**Band gaps of crystals of space group P-3m1, calculated values**

This entry collects the band gaps of 17 crystals of space group P-3m1. The values are results of HSE06 calculations performed with VASP. Structural relaxation preceded these calculations and was carried out with PBEsol. The mean atomic mass is not a result of the calculations. It follows directly from the chemical formula.

| crystal | band gap (eV) | mean atomic mass (u) |
|---|---|---|
| YScAl2O6 | 5.7 | 28.38 |
| HfTa2O6 | 0.0 | 70.71 |
| LaYAl2O6 | 5.2 | 37.78 |
| ZrTi2O6 | 3.0 | 31.44 |
| Y2O3 | 5.8 | 45.16 |
| Mg3Te2S | 1.1 | 60.03 |
| K3Cr2AgO8 | 3.4 | 32.65 |
| MnZnTe2 | 0.0 | 93.88 |
| Sc2InN3 | 2.1 | 41.13 |
| CaMg2N2 | 3.3 | 23.34 |
| BaMg2Sb2 | 1.4 | 85.89 |
| LiSbTe2 | 0.9 | 95.97 |
| CrAgTe2 | 0.0 | 103.77 |
| Rb4TiPtH12 | 2.7 | 33.16 |
| ZrPb2O6 | 0.9 | 66.85 |
| Li2AlRhO4 | 3.2 | 25.97 |
| Lu2GaInO6 | 2.8 | 63.05 |

A tendency is apparent: the band gap is mostly smaller in those crystals where the mean atomic mass is higher. The tendency does not hold for Y2O3 and ZrTi2O6. With a mean atomic mass of 45.16 u, Y2O3 lies above ZrTi2O6 at 31.44 u, yet the band gap of Y2O3 is larger, with 5.8 eV against 3.0 eV. An additional case of this kind is given by LaYAl2O6 and Li2AlRhO4, for which the higher mean atomic mass belongs to LaYAl2O6 (37.78 u, compared with 25.97 u for Li2AlRhO4), whereas the band gap of LaYAl2O6 is larger (5.2 eV, compared with 3.2 eV). A mean band gap of 5.6 eV is found for the 3 crystals that contain yttrium, and one of 1.8 eV for all other crystals in the table.